Calculated electron affinity and surface energy for a set of films with (001) faces

For 12 films with (001) faces, the electron affinity and surface energy given below were computed with Quantum ESPRESSO at the PBEsol level.

```
crystal,crystal structure,film,electron affinity (eV),surface energy (J/m²)
NaIO4(001),I4_1/a,14.7 Å,6.2,0.196
AgReO4(001),I4_1/a,11.3 Å,5.1,0.230
PbTe(001),rock salt,19.3 Å,3.7,0.232
NaH(001),rock salt,7.2 Å,0.9,0.233
CdSb(001),Pbca,4.3 Å,3.5,0.373
CdAs(001),Pbca,8.0 Å,3.9,0.436
MnF2(001),rutile,8.3 Å,2.8,0.614
ZrO2(001),I4_1/amd,5.3 Å,2.4,1.218
OsSe2(001),Pa-3,5.9 Å,4.6,1.325
Hf3SnO8(001),Immm,10.2 Å,5.1,1.328
SiGeN2O(001),P2_1,19.3 Å,3.7,1.584
Mg3Zn2O5(001),Immm,7.5 Å,3.2,2.188
```

Within this table, no clear relation between the surface energy and the electron affinity is apparent. Although AgReO4(001) and NaH(001) have nearly the same surface energy (0.230 J/m² and 0.233 J/m²), their electron affinity differs clearly, at 5.1 eV and 0.9 eV. The largest electron affinity in the table, 6.2 eV, belongs to NaIO4(001), and the smallest, 0.9 eV, to NaH(001).